## Calculated Poisson's ratio and bulk modulus across crystals of space group C2/m

We computed Poisson's ratio and bulk modulus with PET-MAD-S 1.6 in UPET for 7 crystals of space group C2/m, and the table gives the results.

| crystal | Poisson's ratio | bulk modulus (GPa) |
|---|---|---|
| Hf3Ti2NbC6 | 0.20 | 233.49 |
| Sc2AlGa3In2N8 | 0.28 | 225.61 |
| Hf5CN4 | 0.23 | 224.09 |
| BaW2O6 | 0.32 | 104.59 |
| Sr3CdF8 | 0.34 | 80.86 |
| BaW2S6 | 0.34 | 53.78 |
| BaW2Se6 | 0.30 | 45.93 |

There is a clear tendency in the table for a higher Poisson's ratio to come with a lower bulk modulus. Look at Sr3CdF8 and BaW2Se6 to see that the rule is not strict: Sr3CdF8 has a higher Poisson's ratio (0.34 against 0.30), but a higher bulk modulus (80.86 GPa against 45.93 GPa).